## Maximum shift of a host atom, outward shift of the neighbours and defect formation energy, computed for point defects in crystals that contain selenium

The following table gives maximum shift of a host atom, outward shift of the neighbours and defect formation energy for 15 point defects in crystals that contain selenium, as calculated by VASP 6.6.1 at the PBE+D3(BJ) level.

| crystal | crystal structure | defect | max. shift of a host atom (Å) | mean outward shift of neighbours (Å) | defect formation energy (eV) |
|---|---|---|---|---|---|
| TaW2MoSe8 | Pmm2 | Se-on-W antisite (site 1 of 2), cell of 24 atoms | 0.15 | 0.1 | 3.6 |
| GeSn3Se8 | P2/m | Se vacancy (site 2 of 4), cell of 23 atoms | 0.39 | 0.1 | 0.8 |
| TaWMo2Se8 | Pmm2 | W-on-Mo antisite (site 1 of 2), cell of 24 atoms | 0.02 | 0.0 | 0.4 |
| WMoTeSe3 | P3m1 | Se vacancy (site 2 of 3), cell of 23 atoms | 0.10 | -0.1 | 3.5 |
| ZnPbTeSe | R3m | Se vacancy, cell of 27 atoms | 1.50 | -0.5 | 1.6 |
| PtTeSe | P3m1 | Te-on-Se antisite, cell of 27 atoms | 0.03 | 0.0 | 0.1 |
| GaIn3Te2Se2 | P3m1 | Se-on-Te antisite (next to 3 In), cell of 32 atoms | 0.06 | -0.1 | -0.5 |
| Mo4TeSe4S3 | Pm | Mo vacancy (next to 3 S, 1 Se and 2 Te), cell of 23 atoms | 0.21 | -0.1 | 4.6 |
| Pt3Se4S2 | C2/m | Se-on-S antisite, cell of 27 atoms | 0.04 | 0.0 | 0.1 |
| Ta2W2SeS7 | P3m1 | Se-on-S antisite (site 3 of 7), cell of 36 atoms | 0.05 | 0.0 | 0.6 |
| TaMoSe2S2 | P3m1 | Se-on-S antisite (next to 3 Mo), cell of 24 atoms | 0.03 | 0.0 | 0.4 |
| TiMoSe2S2 | P3m1 | Ti-on-Mo antisite, cell of 24 atoms | 0.02 | 0.0 | -0.4 |
| ZrWSeS3 | P3m1 | W vacancy, cell of 23 atoms | 0.14 | 0.0 | 5.0 |
| GeSnSe4 | P-3m1 | Se-on-Ge antisite, cell of 24 atoms | 0.07 | 0.1 | 0.7 |
| W2SeS3 | P-6m2 | W vacancy (site 2 of 3), cell of 35 atoms | 0.14 | 0.0 | 5.3 |

Maximum shift of a host atom and defect formation energy tend to rise together across the table. The tendency does not hold for the Se vacancy in ZnPbTeSe compared with the W vacancy in W2SeS3. Although the Se vacancy in ZnPbTeSe has the larger maximum shift of a host atom (1.50 Å, against 0.14 Å for the W vacancy in W2SeS3), its defect formation energy of 1.6 eV is lower than the 5.3 eV of the W vacancy in W2SeS3. The tendency also fails for the Se-on-Te antisite in GaIn3Te2Se2 relative to the W-on-Mo antisite in TaWMo2Se8. With maximum shift of a host atom values of 0.06 Å and 0.02 Å, the Se-on-Te antisite in GaIn3Te2Se2 has the larger maximum shift of a host atom, whereas its defect formation energy of -0.5 eV is lower than the value of 0.4 eV for the W-on-Mo antisite in TaWMo2Se8.